For 13 crystals of space group C2 that contain oxygen, the table gives the bulk modulus and mean nearest-neighbour distance that SevenNet yields at the SevenNet-l3i5+D3(BJ) level.

| crystal | bulk modulus (GPa) | mean nearest-neighbour distance (Å) |
|---|---|---|
| Ti2GeO6 | 15 | 1.7818 |
| SnSiO4 | 19 | 1.7680 |
| Si2GePbO8 | 20 | 1.6861 |
| TiGe2O6 | 22 | 1.7618 |
| Ge2SnO6 | 32 | 1.7829 |
| Si3CO8 | 33 | 1.5269 |
| Si2SnO6 | 36 | 1.6657 |
| TiC3O8 | 68 | 1.4222 |
| GeC3O8 | 85 | 1.4139 |
| SnC3O8 | 96 | 1.4328 |
| YScTa2O8 | 159 | 1.9622 |
| LuYTa2O8 | 159 | 1.9690 |
| Sc2TaNbGe4O16 | 211 | 1.8365 |

Sorting by the mean nearest-neighbour distance leaves the bulk modulus without any clear pattern. Sc2TaNbGe4O16 shows the highest bulk modulus in the table (211 GPa), while Ti2GeO6 shows the lowest (15 GPa).

Whether all of these crystals can be made lies beyond what such calculations show, and some are known only on paper.